Using CP2K 2026.2 with revPBE+D3(BJ), I calculated the band gap, ionisation energy and electron affinity of 10 films with (11-20) faces, and these are the values. The calculations start from structures previously relaxed with PBEsol.

\begin{tabular}{lrrrrr}
\hline
crystal & crystal structure & film & band gap (eV) & ionisation energy (eV) & electron affinity (eV) \\
\hline
CdTe(11-20) & wurtzite & 9.2 Å & 1.958 & 5.31 & 3.3 \\
MgO(11-20) & wurtzite & 8.3 Å & 3.016 & 5.26 & 2.2 \\
ZnSiN2(11-20) & P3m1 & 7.6 Å & 1.152 & 5.07 & 3.9 \\
LaLuCO(11-20) & R3m & 3.6 Å & 0.416 & 2.12 & 1.7 \\
NaBiS2(11-20) & R-3m & 8.0 Å & 1.881 & 4.65 & 2.8 \\
GaIn3AsN3(11-20) & P3m1 & 3.6 Å & 1.467 & 5.29 & 3.8 \\
Li2SnN2(11-20) & P-3m1 & 8.1 Å & 0.627 & 4.12 & 3.5 \\
GaAlAs2(11-20) & R3m & 12.1 Å & 0.982 & 5.07 & 4.1 \\
MgZnCd2S4(11-20) & P3m1 & 6.0 Å & 2.516 & 6.03 & 3.5 \\
AlCuTe2(11-20) & P3m1 & 6.4 Å & 0.234 & 5.03 & 4.8 \\
\hline
\end{tabular}

Of all entries, MgO(11-20) shows the largest band gap, at 3.016 eV, while the smallest band gap belongs to AlCuTe2(11-20), at 0.234 eV. In general, where the band gap is larger, the ionisation energy tends to be higher too.

Compared with GaAlAs2(11-20), NaBiS2(11-20) has a larger band gap (1.881 eV against 0.982 eV) and still an ionisation energy that is lower (4.65 eV against 5.07 eV). I find a further exception in CdTe(11-20) and MgO(11-20). For CdTe(11-20) I get a band gap of 1.958 eV and an ionisation energy of 5.31 eV, whereas MgO(11-20), with the larger band gap of 3.016 eV, has an ionisation energy of 5.26 eV, which is lower.